The table below lists the maximum atomic spin moment and substitution energy of 10 point defects in crystals that contain cadmium, and every value in it was calculated with PBEsol in VASP.

```
crystal	crystal structure	defect	max. spin moment of an atom (μB)	substitution energy (eV)
Zn3CdSO3	Pm	Ag-doped, +1.5% biaxial strain in the (001) plane, cell of 32 atoms	0.3	2.23
Mg2CdSeS2	Cmc2_1	Sb-doped, cell of 36 atoms	0.3	3.99
In2CdSe4	P-42m	P-doped, cell of 28 atoms	0.3	1.95
CdS2	Pa-3	Br-doped, cell of 24 atoms	0.4	0.44
RbCdF3	cubic perovskite	Ag-doped, cell of 35 atoms	0.5	3.36
SrCdF4	R-3m	Ag-doped, cell of 24 atoms	0.5	8.93
Zn3CdO4	P3m1	Cu-doped, cell of 32 atoms	0.6	2.53
MgZnCdO3	P3m1	Cu-doped, −1% biaxial strain in the (0001) plane, cell of 24 atoms	0.6	4.88
Cd3Pd	Cu3Au type	Fe-doped, cell of 32 atoms	2.5	1.93
Cd5SeS4	Cm	Mn-doped, cell of 30 atoms	4.2	0.43
```

Reading down the column, we find that the substitution energy is highest for Ag-doped SrCdF4, at 8.93 eV, and lowest for Mn-doped Cd5SeS4, at 0.43 eV. The maximum atomic spin moment and the substitution energy do not seem to follow each other in any clear way for the crystals listed. The mean substitution energy is 1.77 eV for the 4 crystals that contain sulfur and 3.93 eV for the crystals that remain.

The defect energies shown are for neutral defects, with atoms exchanged with the pure elements.